We calculated lattice parameter a and band gap for 6 crystals of space group I-42m that contain arsenic with PBEsol. VASP 6.6.1 was used for all runs. The results are listed below.

\begin{tabular}{lrr}
\hline
crystal & a (Å) & band gap (eV) \\
\hline
AlIn3As4 & 5.983 & 0.159 \\
In4AsP3 & 5.931 & 0.319 \\
Ga4SbAs3 & 5.778 & 0.172 \\
Al4AsP3 & 5.523 & 1.275 \\
Ga4AsP3 & 5.491 & 1.288 \\
B4AsP3 & 4.584 & 1.077 \\
\hline
\end{tabular}

Where the band gap is larger, the lattice parameter a is mostly smaller. In4AsP3 and Ga4SbAs3 go against this tendency. In4AsP3 has the larger band gap of the two (0.319 eV against 0.172 eV). Yet its lattice parameter a is larger: 5.931 Å against 5.778 Å. Consider B4AsP3 1.077 eV, Al4AsP3 1.275 eV, Ga4AsP3 1.288 eV, In4AsP3 0.319 eV. Only one element differs, moving down a group, but the band gap goes up and down. Ga4AsP3 and AlIn3As4 mark the two ends of the band gap range. The value is 1.288 eV for Ga4AsP3 and 0.159 eV for AlIn3As4.